Calculations with PBE, performed in CP2K, provide the band gaps of 12 crystals of space group F-43m that contain oxygen, which are shown in the table. Before these calculations, the structures had been relaxed with r2SCAN. While the other quantities were calculated, the mean atomic mass is obtained simply from the formula.

| crystal | mean atomic mass (u) | band gap (eV) |
|---|---|---|
| BaSrCaMoO6 | 45.70 | 2.152 |
| NaLaHfTiO6 | 48.43 | 2.346 |
| NaLaZrHfO6 | 52.76 | 2.944 |
| NaLaHfNbO6 | 52.93 | 0.000 |
| BaSrHfTiO6 | 54.73 | 2.431 |
| NaLaHfSnO6 | 55.51 | 3.822 |
| BaNaZrBiO6 | 55.65 | 1.444 |
| BaNaNbBiO6 | 55.82 | 0.000 |
| LaNbAlPbO6 | 56.20 | 0.000 |
| BaSrHfNbO6 | 59.23 | 0.000 |
| NaLaHfPbO6 | 64.36 | 2.637 |
| BaSrHfPbO6 | 70.66 | 2.475 |

Although NaLaHfSnO6 and LaNbAlPbO6 are almost equal in mean atomic mass, at 55.51 u and 56.20 u, their band gap differs markedly: 3.822 eV against 0.000 eV. Sorting the crystals by mean atomic mass reveals no consistent pattern in their band gap.